For 19 crystals that contain nickel, the table shows density of states near the Fermi level, density and mean nearest-neighbour distance. These are results of PBEsol calculations run in Quantum ESPRESSO 7.5. The mean atomic mass comes from the formula, not from the calculations.

| crystal | structure | DOS within 0.2 eV of the Fermi level (states/eV per atom) | density (g/cm³) | mean nearest-neighbour distance (Å) | mean atomic mass (u) |
|---|---|---|---|---|---|
| Ni2Pd | C2/c | 1.601 | 10.4 | 2.5091 | 75 |
| NiRu | P-3m1 | 1.426 | 11.0 | 2.4902 | 80 |
| NiAgRu2 | R-3m | 1.316 | 11.4 | 2.5559 | 92 |
| MnFeCo3Ni3 | P4mm | 1.143 | 9.1 | 2.4497 | 58 |
| FeCo2Ni | P-6m2 | 1.084 | 9.1 | 2.4508 | 58 |
| CoNiPt | Imm2 | 0.924 | 14.3 | 2.5302 | 104 |
| Sc2V2NiCu | P4/mmm | 0.912 | 5.8 | 2.6466 | 52 |
| Ba2NiMoSe6 | Fm-3m | 0.851 | 6.3 | 2.6307 | 90 |
| FeNiPdPt | Pmmm | 0.821 | 13.2 | 2.6200 | 104 |
| MnFe2CoNi4 | Pmmm | 0.777 | 8.7 | 2.4407 | 58 |
| Ni6As2P | P-6 | 0.652 | 8.4 | 2.2693 | 59 |
| CaNi2Ge2 | I4/mmm | 0.616 | 6.3 | 2.4916 | 61 |
| NiGe | CsCl type | 0.493 | 8.7 | 2.5344 | 66 |
| Al4NiCu | C2/m | 0.411 | 4.7 | 2.5929 | 38 |
| Al6CoNi3 | P3m1 | 0.380 | 4.9 | 2.4103 | 40 |
| Al3Ni4Sn | Im-3m | 0.346 | 7.1 | 2.5419 | 54 |
| In2NiO4 | I4/mmm | 0.300 | 7.5 | 1.9620 | 50 |
| Ni6Ge2P | P-62m | 0.226 | 8.6 | 2.2788 | 59 |
| CaNiH3 | cubic perovskite | 0.172 | 4.0 | 1.8836 | 20 |

Of the crystals listed, CoNiPt has the highest density (14.3 g/cm³). The lowest belongs to CaNiH3 (4.0 g/cm³). Crystals with a higher mean atomic mass mostly have a higher density as well. Ba2NiMoSe6 goes against this. Its mean atomic mass is higher than that of MnFeCo3Ni3 (90 u against 58 u), yet its density is lower (6.3 g/cm³ against 9.1 g/cm³). Why is Ba2NiMoSe6 less dense than MnFeCo3Ni3 when its atoms are heavier? They take up more room, at 23.8 Å³ per atom against 10.6 Å³. Density is mean atomic mass over volume per atom, and here the volume wins. The 3 crystals that contain aluminium have a mean density of 5.6 g/cm³. The others average 8.9 g/cm³.